# Point defects in crystals that contain carbon: change in volume per atom, maximum gap near the Fermi level and distance to the site's neighbours

Values of change in volume per atom, maximum gap near the Fermi level and distance to the site's neighbours for 14 point defects in crystals that contain carbon are given below. They were calculated with VASP at the PBEsol level.

```
crystal,crystal structure,defect,change in volume (%),max. gap near the Fermi level (eV),mean distance to neighbours (Å)
SiCO4,P2_1,"Al-doped, cell of 24 atoms",15.877,5.844,1.7474
LaCO,C2/m,"As-doped, cell of 24 atoms",3.094,1.286,1.7513
VAlC2,R3m,"Pb-doped, cell of 28 atoms",2.997,0.807,2.2245
SiC,Amm2,"Li-doped, +3% biaxial strain in the (001) plane, cell of 32 atoms",1.425,0.617,2.4208
C,diamond,"B-doped, cell of 54 atoms",0.578,3.796,1.5829
K2PtC2,P-3m1,"Cu-doped, cell of 30 atoms",-0.338,0.675,1.8790
TiSiC2,P3m1,4.17% N,-0.449,1.162,1.9554
Si4SnC5,I-4m2,"N-doped, cell of 50 atoms",-0.503,0.969,1.9323
ZrSiC2,P3m1,"Sc-doped, cell of 32 atoms",-0.518,0.794,2.1533
HfSiC2,P3m1,6.25% N,-0.550,0.868,1.9991
SiC3,R3m,"O-doped, −0.75% biaxial strain in the (0001) plane, cell of 28 atoms",-0.681,0.430,1.9975
Si3SnC4,P-43m,"Al-doped, cell of 32 atoms",-1.739,1.584,1.9867
Si5SnC6,Cm,"B-doped, cell of 36 atoms",-1.755,1.849,1.7844
TiC,zinc blende,25% N,-2.583,0.314,1.9865
```

- Al-doped SiCO4 and TiC with 25% N mark the two ends of the maximum gap near the Fermi level range. The value is 5.844 eV for Al-doped SiCO4 and 0.314 eV for TiC with 25% N.
- Where the distance to the site's neighbours is larger, the maximum gap near the Fermi level is mostly smaller.
- Compare Pb-doped VAlC2 with TiC with 25% N. The distance to the site's neighbours is 2.2245 Å for Pb-doped VAlC2 and 1.9865 Å for TiC with 25% N. The maximum gap near the Fermi level is 0.807 eV for Pb-doped VAlC2 and 0.314 eV for TiC with 25% N, so Pb-doped VAlC2 has the larger maximum gap near the Fermi level despite its larger distance to the site's neighbours.
- Compare Al-doped SiCO4 (distance to the site's neighbours 1.7474 Å, maximum gap near the Fermi level 5.844 eV) with As-doped LaCO (distance to the site's neighbours 1.7513 Å, maximum gap near the Fermi level 1.286 eV). The distances to the site's neighbours are close, the maximum gaps near the Fermi level clearly differ.